### Results for crystals of space group P4/mmm: c-axis product of resistivity and mean free path and formation energy

Below are the calculated c-axis product of resistivity and mean free path and formation energy of 13 crystals of space group P4/mmm. The calculations used PBEsol as implemented in the unnamed code.

| crystal | c-axis product of resistivity and mean free path (×10⁻¹⁶ Ω m²) | formation energy (eV/atom) |
|---|---|---|
| Ta3Nb | 4.079 | 0.0050 |
| Ru4SiGe | 5.533 | 0.0931 |
| TaNb | 5.561 | −0.0026 |
| TaNbW2 | 6.612 | −0.0736 |
| Zn3Ni | 8.054 | −0.1290 |
| CuSn3 | 8.427 | 0.0641 |
| Ta2PtW | 8.968 | −0.2815 |
| TiAl2W | 9.834 | −0.1477 |
| Ti2CuAg | 11.201 | −0.0108 |
| Ti2NiW | 13.461 | −0.2195 |
| Zr2TiIn | 16.033 | −0.1769 |
| Ti3In | 21.466 | −0.1187 |
| Ru3MoSi2 | 29.539 | −0.5131 |

- Crystals with a higher formation energy tend to have a smaller c-axis product of resistivity and mean free path, though not in every case.
- The tendency does not hold for Ti3In and Ta2PtW. Although the formation energy of Ti3In is higher (−0.1187 eV/atom compared with −0.2815 eV/atom), its c-axis product of resistivity and mean free path of 21.466 ×10⁻¹⁶ Ω m² is larger than the 8.968 ×10⁻¹⁶ Ω m² of Ta2PtW.
- The c-axis product of resistivity and mean free path ranges from 4.079 ×10⁻¹⁶ Ω m² for Ta3Nb to 29.539 ×10⁻¹⁶ Ω m² for Ru3MoSi2.